Results for crystals of space group C2/m: minimum direct gap and mean nearest-neighbour distance

For 10 crystals of space group C2/m, minimum direct gap and mean nearest-neighbour distance were calculated with r2SCAN using the unnamed plane-wave code. The results are given below.

```
crystal    minimum direct gap (eV)  mean nearest-neighbour distance (Å)
SnCO4                          2.1                                1.513
YCN                            1.4                                1.698
MoPb2O5                        3.3                                1.972
HfSn3O8                        2.7                                2.061
Sr4NbRhO8                      1.3                                2.125
AlIn2N3                        1.7                                2.140
Sc3GaN4                        0.9                                2.168
Sb4PIO4                        0.3                                2.272
GeSnTe2                        0.3                                3.010
SnPb3Te4                       0.8                                3.222
```

Minimum direct gap and mean nearest-neighbour distance tend to move in opposite directions here. Crystals with a larger minimum direct gap mostly show a smaller mean nearest-neighbour distance. Compared with SnCO4, MoPb2O5 has a larger minimum direct gap (3.3 eV against 2.1 eV) but a larger mean nearest-neighbour distance (1.972 Å against 1.513 Å), contrary to the tendency. Of all entries, SnPb3Te4 shows the largest mean nearest-neighbour distance (3.222 Å) and SnCO4 the smallest (1.513 Å).